Listed below are the calculated estimated Vickers hardness and longitudinal speed of sound of 12 crystals of three elements. The calculations were done with r2SCAN in the unnamed code. Unlike the other columns, the mean atomic mass does not come from the calculations but simply from the formula.

| crystal | mean atomic mass (u) | estimated Vickers hardness (GPa) | longitudinal speed of sound (km/s) |
|---|---|---|---|
| Si7GeC8 (P3m1) | 22.8 | 29.7 | 11.6 |
| GeSn4C3 (P-43m) | 72.9 | 9.5 | 5.4 |
| AlInAs2 (P-4m2) | 72.9 | 5.4 | 4.9 |
| Si6GeSn (Cm) | 45.0 | 8.9 | 6.9 |
| Si9GeSn2 (Fmm2) | 46.9 | 6.5 | 6.3 |
| GaInP2 (P-4m2) | 61.6 | 6.6 | 5.5 |
| Ga2InN3 (P6_3mc) | 49.4 | 12.8 | 6.6 |
| Ga3As2P (I-4m2) | 65.0 | 7.7 | 5.4 |
| Si7SnC8 (F-43m) | 25.7 | 26.6 | 10.7 |
| Al3As2P (I-4m2) | 43.6 | 7.1 | 6.6 |
| SiSnC2 (P3m1) | 42.7 | 18.9 | 7.9 |
| Ga2AsP (P3m1) | 61.3 | 7.9 | 5.6 |

The highest longitudinal speed of sound in the table belongs to Si7GeC8, with 11.6 km/s, and the lowest longitudinal speed of sound to AlInAs2, with 4.9 km/s. In most cases, a higher longitudinal speed of sound goes together with a lower mean atomic mass. A comparison of Si6GeSn with Al3As2P runs against this tendency: Si6GeSn has a higher longitudinal speed of sound (6.9 km/s against 6.6 km/s), and yet its mean atomic mass, 45.0 u, is higher than the 43.6 u of Al3As2P.